Calculated maximum zone-centre phonon frequency without LO shift, bulk modulus and mean nearest-neighbour distance of crystals that contain silicon

The table below lists the maximum zone-centre phonon frequency without LO shift, bulk modulus and mean nearest-neighbour distance of 11 crystals that contain silicon, as calculated with SevenNet-0 in SevenNet 0.13.0.

```
crystal	structure	max. phonon at Γ, no LO shift (cm⁻¹)	bulk modulus (GPa)	mean nearest-neighbour distance (Å)
ZnSiO3	C2/m	892.79	155.6	1.78
Si3Sn3N8	C2	872.95	153.3	1.81
TiSi3C4	P3m1	835.08	202.1	1.91
Y2Si2O7	Fd-3m	759.61	209.6	1.91
LaHfFe4Si4	C2/m	429.66	161.6	2.39
ZrTaSi4	Amm2	362.88	149.8	2.57
W3Mo2Si10	C2/m	350.67	214.8	2.61
HfTiSi4	P2/c	323.68	137.0	2.58
NbVSi4	C2/m	322.96	175.9	2.59
Zr3Co3Si2Ge	P-62m	321.70	155.7	2.54
CoCuSiGe	Pmn2_1	317.12	147.0	2.35
```

The highest maximum zone-centre phonon frequency without LO shift in the table is found for ZnSiO3, at 892.79 cm⁻¹, and the lowest maximum zone-centre phonon frequency without LO shift for CoCuSiGe, at 317.12 cm⁻¹. On the whole, a larger mean nearest-neighbour distance is accompanied by a lower maximum zone-centre phonon frequency without LO shift, though some exceptions occur.

The trend does not hold for W3Mo2Si10 and CoCuSiGe: although W3Mo2Si10 has the larger mean nearest-neighbour distance of the two (2.61 Å against 2.35 Å), its maximum zone-centre phonon frequency without LO shift of 350.67 cm⁻¹ is higher than the 317.12 cm⁻¹ of CoCuSiGe. A further exception is given by HfTiSi4 and Zr3Co3Si2Ge: HfTiSi4 has the larger mean nearest-neighbour distance (2.58 Å against 2.54 Å), yet its maximum zone-centre phonon frequency without LO shift of 323.68 cm⁻¹ is higher than the 321.70 cm⁻¹ found for Zr3Co3Si2Ge. The calculations do not decide whether all the crystals can be made, and some of them have not been made at all.